Computed density and density of states near the Fermi level of crystals of space group P6_3/mmc

Calculated values of density and density of states near the Fermi level follow for 11 crystals of space group P6_3/mmc. Method: PBEsol. Program: the unnamed code. Mean atomic mass is included for reference. It is derived from the formula alone.

| crystal | density (g/cm³) | mean atomic mass (u) | DOS within 0.2 eV of the Fermi level (states/eV per atom) |
|---|---|---|---|
| Mn3Pt | 13.00 | 89.97 | 0.5 |
| CaIn2 | 5.71 | 89.91 | 0.2 |
| Pt2Si3 | 9.97 | 94.88 | 0.3 |
| AlAu2 | 14.29 | 140.31 | 0.2 |
| NaIn2 | 5.43 | 84.21 | 0.3 |
| Al3Co | 4.22 | 34.97 | 0.2 |
| Ti2GaC | 5.52 | 44.37 | 0.3 |
| ZrIr3 | 18.10 | 166.97 | 0.7 |
| Zr2MoN | 7.81 | 73.10 | 1.0 |
| V2AlN | 5.20 | 35.72 | 0.7 |
| ScTaN2 | 10.00 | 63.48 | 0.0 |

In most cases, a higher mean atomic mass goes with a higher density. The trend fails for CaIn2 and ScTaN2. Of the two, CaIn2 has the higher mean atomic mass, at 89.91 u against 63.48 u. Yet its density of 5.71 g/cm³ is lower than the 10.00 g/cm³ of ScTaN2. Density is mean atomic mass divided by volume per atom. CaIn2 has the heavier atoms, but its volume per atom is 26.1 Å³, against 10.5 Å³ for ScTaN2. That makes CaIn2 the less dense one. The mean atomic mass of Mn3Pt is 89.97 u, close to the 89.91 u of CaIn2. The density is not close: 13.00 g/cm³ for Mn3Pt, 5.71 g/cm³ for CaIn2.